For 12 crystals that contain indium, the Poisson's ratio, elastic constant C13 and Young's modulus were calculated with GFN1-xTB using tblite 0.8.0, and the results are collected in the table below.

```
crystal,Poisson's ratio,C13 (GPa),Young's modulus (GPa)
InB3P4 (I-42m),0.2784,86.60,159.8
AlGaIn2P4 (P-4m2),0.3148,57.78,79.9
AlIn4P5 (I-4m2),0.3299,57.58,70.7
Al3In4P7 (R3m),0.3190,44.32,74.6
AlIn6As2P5 (R3m),0.3486,43.41,57.4
GaInP2 (R3m),0.3005,43.31,84.6
Al2In3P5 (R3m),0.3179,43.25,74.1
GaIn2AsP2 (P3m1),0.3432,43.00,60.5
AlGa2In2P5 (R3m),0.3003,42.32,84.3
GaInAsP (P3m1),0.3157,39.16,71.3
Ga3InAs4 (P3m1),0.3147,33.83,66.5
Al2InAsP4 (P3m1),0.3721,33.27,51.7
```

- Crystals with a higher Poisson's ratio tend, on the whole, to have a lower Young's modulus.
- Al3In4P7 and Ga3InAs4 illustrate an exception: the Poisson's ratio of Al3In4P7 (0.3190) is higher than that of Ga3InAs4 (0.3147), but the Young's modulus of Al3In4P7 (74.6 GPa) is higher than that of Ga3InAs4 (66.5 GPa).
- The 5 crystals that contain arsenic have a mean Poisson's ratio of 0.3389, against 0.3087 for the rest.
- The Poisson's ratio ranges from 0.2784 for InB3P4 up to 0.3721 for Al2InAsP4.